**Mean nearest-neighbour distance and work function of sheets that contain zirconium**

The table below contains 7 sheets that contain zirconium. For each of them it gives the mean nearest-neighbour distance and work function, which were calculated with PBEsol using the unnamed plane-wave code.

\begin{tabular}{lrr}
\hline
crystal & mean nearest-neighbour distance (Å) & work function (eV) \\
\hline
ZrTiTe3Se & 2.699 & 4.998 \\
ZrHfTeSe3 & 2.689 & 5.037 \\
Zr4Te3SeS4 & 2.635 & 5.159 \\
Zr2Ti2TeSe7 & 2.585 & 5.234 \\
ZrNbSnSe6 & 2.620 & 5.471 \\
ZrSnSe3S & 2.602 & 5.853 \\
ZrSnSe2S2 & 2.605 & 6.165 \\
\hline
\end{tabular}

Of all crystals in the table, ZrSnSe2S2 has the largest work function (6.165 eV) and ZrTiTe3Se the smallest (4.998 eV). The mean nearest-neighbour distance and the work function tend to run in opposite directions here: a larger mean nearest-neighbour distance usually comes with a smaller work function. Compare ZrSnSe2S2 with Zr2Ti2TeSe7. Although ZrSnSe2S2 has the larger mean nearest-neighbour distance (2.605 Å, against 2.585 Å for Zr2Ti2TeSe7), its work function of 6.165 eV is larger than the 5.234 eV of Zr2Ti2TeSe7. The mean work function is 5.107 eV for the 4 crystals that contain tellurium and 5.830 eV for all the others.